# Crystals of space group Cmmm that contain aluminium: density of states near the Fermi level, mean nearest-neighbour distance and density

The table holds calculated density of states near the Fermi level, mean nearest-neighbour distance and density for 17 crystals of space group Cmmm that contain aluminium. The method was r2SCAN, and the program was the unnamed code. The mean atomic mass needs no calculation of the crystal. The formula is enough.

| crystal | DOS within 0.2 eV of the Fermi level (states/eV per atom) | mean nearest-neighbour distance (Å) | density (g/cm³) | mean atomic mass (u) |
|---|---|---|---|---|
| AlMoO4 | 0.205 | 1.895 | 5.253 | 31.15 |
| TiAl3 | 0.490 | 2.734 | 3.349 | 32.20 |
| Al7Ru | 0.450 | 2.728 | 4.019 | 36.24 |
| Al7Ag | 0.306 | 2.796 | 3.803 | 37.09 |
| Al4Ni3Cu | 0.307 | 2.487 | 6.013 | 43.44 |
| Al7Ir | 0.311 | 2.738 | 5.267 | 47.64 |
| Al4Ni3Ag | 0.314 | 2.525 | 6.363 | 48.98 |
| Al3CuRu2 | 0.299 | 2.537 | 7.319 | 57.77 |
| Al4Ni3Pt | 0.368 | 2.503 | 8.008 | 59.89 |
| Al3RhRu2 | 0.609 | 2.570 | 8.078 | 64.33 |
| Al3Pd5 | 0.363 | 2.570 | 8.895 | 76.63 |
| Al3Ag5 | 0.214 | 2.736 | 7.894 | 77.54 |
| TaAl2 | 0.419 | 2.721 | 8.171 | 78.30 |
| Al2W | 0.547 | 2.669 | 8.772 | 79.27 |
| AlWSe4 | 0.652 | 2.481 | 6.488 | 87.78 |
| Al3Ir5 | 0.648 | 2.591 | 15.612 | 130.26 |
| AlW7 | 0.409 | 2.720 | 17.311 | 164.23 |

As a rule, the density is higher in the crystals whose mean atomic mass is higher. The rule is not strict. Not every pair follows the trend. Take AlWSe4 and Al3RhRu2, with a mean atomic mass of 87.78 u and 64.33 u. The density values are 6.488 g/cm³ and 8.078 g/cm³. So the density of AlWSe4 is lower, against the trend. The heavier atoms of AlWSe4 would raise its density. But its volume per atom is 22.47 Å³, compared with 13.22 Å³ for Al3RhRu2. As density is mean atomic mass over volume per atom, the larger volume makes AlWSe4 the less dense of the two.